## Calculated mean nearest-neighbour distance and density of states near the Fermi level of films with (010) faces

Each row of the table is one of 10 films with (010) faces, with its mean nearest-neighbour distance and density of states near the Fermi level as obtained from LDA calculations in CP2K.

```
crystal	crystal structure	film	mean nearest-neighbour distance (Å)	DOS within 0.2 eV of the Fermi level (states/eV per atom)
Ag3CO3(010)	–	9 Å, C at the surface	1.782	0.40
Mo2C(010)	Pbcn	12.1 Å	2.063	0.63
Ag3SO3(010)	–	9 Å, S at the surface	2.068	0.44
TiMo2S4(010)	C2/m	4.7 Å	2.316	0.45
Cu2GeSe3(010)	Imm2	11.7 Å	2.321	0.12
NiSb2(010)	Pnnm	9.4 Å	2.469	0.51
ZrTiSi2(010)	P2_1/m	3.7 Å	2.499	0.73
TiSi(010)	Cmmm	8.3 Å	2.596	0.84
TiMo(010)	Cmmm	6.9 Å	2.606	1.07
ZrTe(010)	Pnma	9.3 Å	2.795	0.72
```

The density of states near the Fermi level ranges from 0.12 states/eV per atom for Cu2GeSe3(010) to 1.07 states/eV per atom for TiMo(010). As a general tendency, the mean nearest-neighbour distance and the density of states near the Fermi level rise together: crystals whose mean nearest-neighbour distance is larger usually have a higher density of states near the Fermi level. This does not hold for Cu2GeSe3(010) and Mo2C(010). Although Cu2GeSe3(010) has the larger mean nearest-neighbour distance of the two (2.321 Å against 2.063 Å), its density of states near the Fermi level is lower, at 0.12 states/eV per atom against 0.63 states/eV per atom.